Listed here are 15 crystals that contain gallium together with their band gaps, which were computed with PBEsol using GPAW. Each structure entered these calculations after a prior relaxation with r2SCAN. The column of mean atomic masses is taken from the formulas and does not come from the calculations.

| crystal | structure | band gap (eV) | mean atomic mass (u) |
|---|---|---|---|
| Ga2O3 | R-3c | 2.626 | 37.49 |
| GaN | rock salt | 0.458 | 41.87 |
| InGaZnO4 | R3m | 1.097 | 44.85 |
| GaP | zinc blende | 1.553 | 50.35 |
| Al2GaAs3 | P3m1 | 1.110 | 58.08 |
| Ga4B2Sb3N3 | Cm | 0.000 | 58.98 |
| Ga3As2P | Cm | 0.845 | 65.00 |
| Al5Ga3Sb3As5 | Cm | 0.253 | 67.75 |
| Ga6As5P | Cm | 0.667 | 68.66 |
| Ga6SbAs3P2 | P3m1 | 0.000 | 68.90 |
| Ga2InAs2P | Imm2 | 0.451 | 72.51 |
| Al2Ga2Sb3As | R3m | 0.287 | 79.20 |
| MgGaAu | P-62m | 0.000 | 97.00 |
| GaIr | CsCl type | 0.000 | 130.97 |
| GaIrRe6 | P4/mmm | 0.000 | 172.40 |

In general, a larger band gap goes along with a lower mean atomic mass in this set. Ga2InAs2P and Ga4B2Sb3N3 go against this: Ga2InAs2P has the larger band gap of the two (0.451 eV against 0.000 eV), yet its mean atomic mass is higher (72.51 u against 58.98 u). A further exception concerns Al2GaAs3 and GaN: Al2GaAs3 has the larger band gap of the two, 1.110 eV against 0.458 eV, yet its mean atomic mass is higher than that of GaN, with 58.08 u compared with 41.87 u. For the 4 crystals that contain antimony, the mean band gap comes to 0.135 eV, and for the others to 0.801 eV.

Band gaps calculated with PBEsol are usually smaller than measured ones.